### Surface energy, density of states near the Fermi level, work function and mean nearest-neighbour distance of films that contain tungsten

The table below lists 9 films that contain tungsten with their surface energy, density of states near the Fermi level, work function and mean nearest-neighbour distance, all calculated with r2SCAN+SOC in the unnamed plane-wave code.

```
crystal,crystal structure,film,surface energy (J/m²),DOS within 0.2 eV of the Fermi level (states/eV per atom),work function (eV),mean nearest-neighbour distance (Å)
WB3(10-10),R-3m,4.5 Å,3.57,0.3,5.4,1.79
Zr2WSi2(100),P4/mbm,10.0 Å,2.66,0.7,3.9,2.58
W3Mo(010),Cmmm,4.5 Å,3.27,0.9,4.6,2.59
WGe2(101),I4/mmm,12.3 Å,1.48,0.4,4.9,2.65
Ta4W(100),I4/m,7.3 Å,3.18,0.9,4.1,2.72
Ta3WMo2(110),P4/mmm,9.0 Å,2.95,0.8,4.7,2.73
NbW(010),Cmmm,13.5 Å,2.82,0.7,4.7,2.75
Nb2W(001),I4/mmm,9.7 Å,2.66,1.2,3.8,2.75
Ta8W(100),I4/mmm,19.6 Å,2.71,1.0,3.8,2.78
```

There is a general tendency for the work function to be smaller in crystals whose density of states near the Fermi level is higher. Compare W3Mo(010) with Zr2WSi2(100). Although the density of states near the Fermi level of W3Mo(010) (0.9 states/eV per atom) is higher than that of Zr2WSi2(100) (0.7 states/eV per atom), the work function of W3Mo(010) (4.6 eV) is larger than that of Zr2WSi2(100) (3.9 eV).